### Computed surface energy, work function and density of states near the Fermi level for films with (100) faces that contain nitrogen

For 10 films with (100) faces that contain nitrogen, the table gives the surface energy, work function and density of states near the Fermi level, all calculated in SIESTA 5.4.2 at the PBE level.

```
crystal        crystal structure    film  surface energy (J/m²)  work function (eV)  DOS within 0.2 eV of the Fermi level (states/eV per atom)
HfTi5N6(100)                C2/m   6.5 Å                  1.594                2.79                                                      0.371
ZrHfNbN3(100)             P2_1/m  11.2 Å                  2.517                3.82                                                      0.482
TaWN2(100)                  Imm2   7.3 Å                  2.487                4.16                                                      0.491
Nb4CN2(100)               I4/mmm  11.1 Å                  1.660                3.14                                                      0.502
VWN2(100)                   Imm2   7.1 Å                  2.732                4.19                                                      0.544
ZrHf3N4(100)                Imm2   7.9 Å                  2.654                3.34                                                      0.571
ZrHfN(100)                Pmn2_1   8.2 Å                  2.391                2.63                                                      0.754
TaVN2(100)                  Imm2   5.7 Å                  3.183                3.82                                                      0.812
Ti2N(100)                 rutile  14.9 Å                  2.965                2.45                                                      0.813
TaRuN(100)                P4/nmm   4.5 Å                  2.849                4.06                                                      0.952
```

Among these, TaVN2(100) has the highest surface energy (3.183 J/m²) and HfTi5N6(100) has the lowest surface energy (1.594 J/m²). There is a general tendency here: the surface energy is mostly higher where the density of states near the Fermi level is higher. Not every pair fits. The density of states near the Fermi level of Nb4CN2(100) is higher than that of ZrHfNbN3(100) (0.502 states/eV per atom against 0.482 states/eV per atom), and still the surface energy of Nb4CN2(100) is lower (1.660 J/m² against 2.517 J/m²). ZrHfN(100) and VWN2(100) also go against the trend. ZrHfN(100) has the higher density of states near the Fermi level (0.754 states/eV per atom against 0.544 states/eV per atom), yet its surface energy is lower (2.391 J/m² against 2.732 J/m²).